### Computed values of Fermi velocity and density of states near the Fermi level for crystals of two elements

For 13 crystals of two elements, the Fermi velocity and density of states near the Fermi level were obtained from PBEsol calculations carried out with FLEUR, and the results are collected in the following table. Mean atomic masses are fixed by the chemical formula and therefore require no calculation.

```
crystal    structure  mean Fermi velocity (×10⁵ m/s)  mean atomic mass (u)  DOS within 0.2 eV of the Fermi level (states/eV per atom)
AuSn2       fluorite                            9.65                144.80                                                      0.531
VNi3          I4/mmm                            2.74                 56.76                                                      0.658
ZrS      zinc blende                            3.39                 61.64                                                      1.071
InP        rock salt                            7.46                 72.90                                                      0.522
NiPd       CsCl type                            2.75                 82.56                                                      1.552
NbW3            Cmmm                            7.52                161.11                                                      0.407
MnCo          P4/mmm                            3.42                 56.94                                                      1.189
V3Cr           Fm-3m                            4.07                 51.21                                                      1.388
LaSm          P4/mmm                            1.23                144.63                                                      4.555
Al3Ag          P-6m2                           10.71                 47.20                                                      0.314
TiSi       rock salt                            3.49                 37.98                                                      0.301
Ni2Si         I4/mmm                            6.42                 48.49                                                      0.412
TaAl2         I4/mmm                            5.28                 78.30                                                      0.664
```

At the upper end of the range of Fermi velocities stands Al3Ag with 10.71 ×10⁵ m/s, and at the lower end LaSm with 1.23 ×10⁵ m/s. As a rule, those crystals whose Fermi velocity is higher have a density of states near the Fermi level that is lower. Not every pair follows the trend. AuSn2, whose Fermi velocity is higher than that of TiSi (9.65 ×10⁵ m/s versus 3.49 ×10⁵ m/s), has a density of states near the Fermi level of 0.531 states/eV per atom, which is higher than the 0.301 states/eV per atom found for TiSi.